Crystals of space group P31m that contain antimony: effective hole mass and lattice parameter a

Calculations with PBEsol in the unnamed plane-wave code gave the effective hole mass and lattice parameter a of 6 crystals of space group P31m that contain antimony, which are listed in the table.

```
crystal,hole mass (mₑ),a (Å)
B6SbP5,0.4,5.644
B6Sb5P,0.3,6.219
Al6Sb3As2P,0.2,7.176
Al3In3SbAs3P2,0.2,7.176
Al3In3Sb2As3P,0.1,7.325
Al5InSb6,0.2,7.586
```

At the two ends of the range of lattice parameter a stood Al5InSb6 with 7.586 Å and B6SbP5 with 5.644 Å. In most pairs of crystals, the one with the larger effective hole mass had the smaller lattice parameter a. Not every pair followed it. Al5InSb6 had a larger effective hole mass than Al3In3Sb2As3P (0.2 mₑ against 0.1 mₑ), but a lattice parameter a of 7.586 Å, which was larger than the 7.325 Å of Al3In3Sb2As3P. The mean lattice parameter a was 7.362 Å for the 3 crystals that contain indium and 6.346 Å for the rest.